# Overview of point defects in crystals that contain platinum with calculated density of states near the Fermi level and change in volume per atom

This table gives calculated values, not measured ones: the density of states near the Fermi level and change in volume per atom of 14 point defects in crystals that contain platinum, obtained with r2SCAN in the unnamed code.

<table>
<tr><th>crystal</th><th>crystal structure</th><th>defect</th><th>DOS within 0.4 eV of the Fermi level (states/eV per atom)</th><th>change in volume (%)</th></tr>
<tr><td>V3Pt</td><td>Pm-3n</td><td>8.33% Hf</td><td>1.07</td><td>3.61</td></tr>
<tr><td>MnPt8</td><td>I4/mmm</td><td>Ni-doped, cell of 27 atoms</td><td>1.00</td><td>-0.86</td></tr>
<tr><td>Al6Ni2CuPt</td><td>P3m1</td><td>Si-doped, cell of 30 atoms</td><td>0.20</td><td>-0.70</td></tr>
<tr><td>Pt2Si</td><td>I4/mmm</td><td>Sn-doped, cell of 24 atoms</td><td>0.35</td><td>2.52</td></tr>
<tr><td>Pt</td><td>fcc</td><td>Y-doped, cell of 36 atoms</td><td>1.33</td><td>1.39</td></tr>
<tr><td>Zn3Al2Pt3</td><td>Pm</td><td>Sn-doped, cell of 32 atoms</td><td>0.28</td><td>2.12</td></tr>
<tr><td>Nb3Pt</td><td>Pm-3n</td><td>Ni-doped, cell of 32 atoms</td><td>1.05</td><td>-0.65</td></tr>
<tr><td>AlPt</td><td>P2_13</td><td>12.5% Ga</td><td>0.16</td><td>0.31</td></tr>
<tr><td>NiPtGe</td><td>Pmmn</td><td>12.5% Cu</td><td>0.41</td><td>0.68</td></tr>
<tr><td>Al3NiCuPt</td><td>R3m</td><td>Fe-doped, cell of 24 atoms</td><td>0.46</td><td>0.79</td></tr>
<tr><td>Pt3Ru2</td><td>R-3m</td><td>Pd-doped, cell of 35 atoms</td><td>1.02</td><td>-0.13</td></tr>
<tr><td>AuPt7</td><td>Fm-3m</td><td>3.57% Pd</td><td>1.22</td><td>-0.15</td></tr>
<tr><td>Cu3Pt</td><td>Cu3Au type</td><td>Ir-doped, cell of 32 atoms</td><td>0.45</td><td>-0.26</td></tr>
<tr><td>Mn3Co3Pt2</td><td>P4mm</td><td>12.5% Au</td><td>0.61</td><td>0.56</td></tr>
</table>

Of all entries, V3Pt with 8.33% Hf reaches the largest change in volume per atom (3.61 %), while Ni-doped MnPt8 shows the smallest (-0.86 %). The density of states near the Fermi level does not follow the change in volume per atom in any clear way here.